# Crystals of two elements: mean nearest-neighbour distance and density

We calculated the mean nearest-neighbour distance and density of 11 crystals of two elements with PBEsol, using Quantum ESPRESSO 7.5, and collected the results in the table below. Unlike the other columns, the mean atomic mass is simply worked out from the formula.

| crystal | mean nearest-neighbour distance (Å) | density (g/cm³) | mean atomic mass (u) |
|---|---|---|---|
| CaC2 (C2/m) | 1.69 | 2.3 | 21.4 |
| As2O3 (Pccn) | 1.85 | 4.2 | 39.6 |
| InS (Pnma) | 2.57 | 5.3 | 73.4 |
| PdS (P4_2/m) | 2.32 | 6.8 | 69.2 |
| NiSe2 (Pa-3) | 2.41 | 7.3 | 72.2 |
| MoC (P6_3mc) | 2.04 | 7.7 | 54.0 |
| CrMo (Cmmm) | 2.57 | 9.2 | 74.0 |
| NbMo (Imm2) | 2.73 | 9.6 | 94.4 |
| LiPd3 (Cu3Au type) | 2.70 | 9.7 | 81.5 |
| NiRh (P4/mmm) | 2.55 | 11.1 | 80.8 |
| TaMo4 (R-3m) | 2.67 | 11.6 | 113.0 |

- Looking at the mean nearest-neighbour distance, NbMo comes out on top with 2.73 Å, and CaC2 comes last with 1.69 Å.
- Broadly speaking, the crystals whose mean nearest-neighbour distance is larger are also the ones whose mean atomic mass is higher.
- The trend does not hold for InS and NiRh. The mean nearest-neighbour distance is 2.57 Å for InS and 2.55 Å for NiRh, while the mean atomic mass is 73.4 u for InS, which is lower than the 80.8 u of NiRh.